For 10 crystals of space group P6_3mc that contain carbon, the lattice parameter a and effective electron mass were calculated with PBE, using GPAW. The results are collected in the table that follows. Mean atomic masses follow from the chemical formulas and are therefore not computed quantities.

```
crystal	mean atomic mass (u)	a (Å)	electron mass (mₑ)
NbGaC2	46.66	3.434	0.5
HfTiC2	62.59	3.649	0.4
SnC	65.36	3.589	0.1
AlGaCO	31.18	3.155	0.2
Si2GeC3	27.47	3.154	0.4
HfC	95.25	3.679	0.4
NbAlC2	35.98	3.405	0.5
AlInCO	42.45	3.320	0.2
VGaC2	36.17	3.314	0.8
NbInC2	57.94	3.563	0.5
```

A larger lattice parameter a usually goes along with a higher mean atomic mass, although the pattern is not strict. The tendency does not hold everywhere. For HfTiC2, the lattice parameter a is 3.649 Å, above the 3.589 Å of SnC, but the mean atomic mass of HfTiC2, 62.59 u, is lower than that of SnC, 65.36 u. In the series NbAlC2 3.405 Å, NbGaC2 3.434 Å, NbInC2 3.563 Å, only one element changes, moving down a group of the periodic table, and the lattice parameter a rises at every step.